## Calculated distance to the site's neighbours and change in volume per atom of point defects in crystals that contain niobium

The following table covers 10 point defects in crystals that contain niobium. The distance to the site's neighbours and change in volume per atom given there were calculated in UPET with PET-OMAD-S.

| crystal | crystal structure | defect | mean distance to neighbours (Å) | change in volume (%) |
|---|---|---|---|---|
| Ti3NbC4 | Pmmm | 25% B | 2.214 | 3.123 |
| Hf6NbN7 | R-3m | 4.76% O | 2.334 | 0.155 |
| NbAl6W | P4/mmm | 4.17% Zn | 2.788 | -0.119 |
| NbAl5 | R-3c | Si-doped, cell of 36 atoms | 2.813 | -0.381 |
| NbCr2 | cubic Laves | Mo-doped, cell of 24 atoms | 2.857 | -0.870 |
| TiNbSi4 | Amm2 | 12.5% Ge | 2.606 | 1.473 |
| Nb2MoN3 | P-6m2 | S-doped, cell of 24 atoms | 2.325 | 3.712 |
| TiNb2Mo4 | Fmm2 | Hf-doped, cell of 28 atoms | 2.992 | 0.696 |
| NbCo3 | Cu3Au type | Zr-doped, cell of 32 atoms | 2.579 | 0.696 |
| NbC | rock salt | 25% Cl | 2.328 | 9.878 |

Crystals with a larger change in volume per atom tend, on the whole, to have a smaller distance to the site's neighbours. This does not hold for Hf-doped TiNb2Mo4 and NbAl6W with 4.17% Zn. The change in volume per atom of Hf-doped TiNb2Mo4 is larger, at 0.696 % against -0.119 %, but its distance to the site's neighbours is larger, at 2.992 Å against 2.788 Å. Of the crystals in the table, Hf-doped TiNb2Mo4 has the largest distance to the site's neighbours, at 2.992 Å, and Ti3NbC4 with 25% B has the smallest distance to the site's neighbours, at 2.214 Å.